Computed Drude plasma energy and product of resistivity and mean free path for a set of crystals of space group C2/m

For 9 crystals of space group C2/m, the table reports Drude plasma energy and product of resistivity and mean free path as obtained from calculations with PBE. These calculations were carried out in VASP. Unlike the other columns, the mean atomic mass comes from the formula alone.

\begin{tabular}{lrrr}
\hline
crystal & Drude plasma energy (eV) & resistivity × mean free path (×10⁻¹⁶ Ω m²) & mean atomic mass (u) \\
\hline
PtTe2 & 4.09 & 19.20 & 150.1 \\
AlRh & 5.42 & 9.95 & 64.9 \\
AlNi & 5.61 & 9.46 & 42.8 \\
Zn2Ni3Pt & 3.26 & 12.18 & 83.7 \\
HfTi & 3.72 & 12.60 & 113.2 \\
PdPtTe4 & 4.51 & 17.22 & 135.3 \\
CoTc & 5.85 & 5.76 & 78.0 \\
CoRh & 5.65 & 5.39 & 80.9 \\
RuOs & 7.98 & 5.55 & 145.6 \\
\hline
\end{tabular}

Crystals with a larger product of resistivity and mean free path tend to have a lower Drude plasma energy. One exception concerns PtTe2 and Zn2Ni3Pt. Of the two, PtTe2 has the larger product of resistivity and mean free path, at 19.20 ×10⁻¹⁶ Ω m² compared with 12.18 ×10⁻¹⁶ Ω m². Its Drude plasma energy of 4.09 eV is nevertheless higher than the 3.26 eV found for Zn2Ni3Pt. Across the table, the Drude plasma energy is highest for RuOs and lowest for Zn2Ni3Pt. The two values are 7.98 eV and 3.26 eV.